The table lists 9 crystals that contain yttrium with their effective hole mass, Poisson's ratio and maximum zone-centre phonon frequency without LO shift. I calculated all values with PBE in CP2K.

```
crystal	hole mass (mₑ)	Poisson's ratio	max. phonon at Γ, no LO shift (cm⁻¹)
CaY2Se4 (spinel)	0.682	0.39	213.9
Y2Te2Se (P-6m2)	0.221	0.36	246.5
LiYTe2 (R3m)	1.048	0.41	276.6
Y2Te2S (P-6m2)	0.243	0.35	320.6
YZnGaO4 (R3m)	1.677	0.33	638.4
YAl2InN4 (P-42m)	1.384	0.33	652.7
YAlN2 (R3m)	2.343	0.42	688.3
YTaO4 (Cmmm)	2.305	0.32	790.7
YTaSi2O8 (I-4m2)	2.446	0.30	1027.0
```

YTaSi2O8 has the highest maximum zone-centre phonon frequency without LO shift here (1027.0 cm⁻¹), while CaY2Se4 has the lowest (213.9 cm⁻¹). On the whole, the maximum zone-centre phonon frequency without LO shift follows the effective hole mass: a larger effective hole mass mostly comes with a higher maximum zone-centre phonon frequency without LO shift. Compare CaY2Se4 with Y2Te2Se: CaY2Se4 has the larger effective hole mass (0.682 mₑ versus 0.221 mₑ), but a maximum zone-centre phonon frequency without LO shift (213.9 cm⁻¹) that is lower than that of Y2Te2Se (246.5 cm⁻¹). Mean maximum zone-centre phonon frequency without LO shift: 818.7 cm⁻¹ for the 3 crystals that contain oxygen, 399.8 cm⁻¹ for all others.